Calculated values of degree of spin polarisation near the Fermi level and net spin moment per atom are reported here for 13 crystals of space group P3m1. They were obtained with Quantum ESPRESSO at the PBEsol level. We note that the mean atomic mass follows from the composition and was not computed.

```
crystal    degree of spin polarisation (%)  net moment per atom (μB)  mean atomic mass (u)
CoNiPt2                               65.5                      0.82                   127
Co2RhIr                                1.0                      0.87                   103
Fe3CoPt2                              65.4                      1.74                   103
VW3N4                                  2.0                      0.02                    82
CoNiRu2                               22.1                      0.49                    80
InCoNi                                50.1                      0.40                    77
Co8NiRu                               46.0                      1.28                    63
CoNiCu2                               62.7                      0.56                    61
Mn2CuSe2S                              7.8                      1.39                    61
Co2NiCu                               56.5                      0.97                    60
Co3Ni4Cu                              70.7                      0.95                    59
MnCrAsP                                7.8                      0.98                    53
La2YTiO6                              98.5                      0.10                    51
```

Across the table, the net spin moment per atom is largest for Fe3CoPt2 (1.74 μB) and smallest for VW3N4 (0.02 μB). We find no consistent trend linking the net spin moment per atom to the degree of spin polarisation near the Fermi level among the entries listed. A similar degree of spin polarisation near the Fermi level does not imply a similar net spin moment per atom: CoNiPt2 and Fe3CoPt2 have a degree of spin polarisation near the Fermi level of 65.5 % and 65.4 % respectively, whereas their net spin moments per atom are 0.82 μB and 1.74 μB.